This table reports calculated electron affinity, minimum direct gap and ionisation energy for 13 sheets that contain iodine. The calculations were made with r2SCAN+rVV10 in VASP 6.6.1. The crystal structures were relaxed beforehand with a different method, PBE+D3(BJ).

<table>
<tr><th>crystal</th><th>form</th><th>electron affinity (eV)</th><th>minimum direct gap (eV)</th><th>ionisation energy (eV)</th></tr>
<tr><td>NbIBrO</td><td>2 layers</td><td>4.5</td><td>1.12</td><td>5.613</td></tr>
<tr><td>InAgI4</td><td>single layer</td><td>4.8</td><td>1.19</td><td>5.817</td></tr>
<tr><td>BiSbSe2I2</td><td>2 layers</td><td>4.6</td><td>1.69</td><td>6.272</td></tr>
<tr><td>Sb2S2IBr</td><td>2 layers</td><td>3.9</td><td>1.93</td><td>5.876</td></tr>
<tr><td>AuI</td><td>2 layers</td><td>3.3</td><td>2.07</td><td>5.072</td></tr>
<tr><td>SbAsI6</td><td>2 layers</td><td>4.0</td><td>2.21</td><td>6.152</td></tr>
<tr><td>BiSbI6</td><td>3 layers</td><td>3.9</td><td>2.43</td><td>6.327</td></tr>
<tr><td>AgI</td><td>single layer</td><td>3.5</td><td>2.43</td><td>5.940</td></tr>
<tr><td>CdGeI4</td><td>3 layers</td><td>3.9</td><td>2.59</td><td>6.052</td></tr>
<tr><td>PbI2</td><td>4 layers</td><td>3.8</td><td>2.63</td><td>6.402</td></tr>
<tr><td>BiI3</td><td>3 layers</td><td>3.9</td><td>2.73</td><td>6.637</td></tr>
<tr><td>CdI2</td><td>2 layers</td><td>3.9</td><td>2.91</td><td>6.586</td></tr>
<tr><td>NaGeI3</td><td>2 layers</td><td>3.3</td><td>2.94</td><td>6.185</td></tr>
</table>

NaGeI3 has the largest minimum direct gap in the table, at 2.94 eV, while NbIBrO has the smallest, at 1.12 eV. Where one crystal has a higher ionisation energy than another, its minimum direct gap is in most cases larger too. Compared with AgI, BiSbSe2I2 has a higher ionisation energy, 6.272 eV against 5.940 eV. Its minimum direct gap, however, is smaller: 1.69 eV for BiSbSe2I2 and 2.43 eV for AgI. The ionisation energy does not separate BiSbSe2I2 and BiSbI6 (6.272 eV against 6.327 eV), but the minimum direct gap does, at 1.69 eV and 2.43 eV.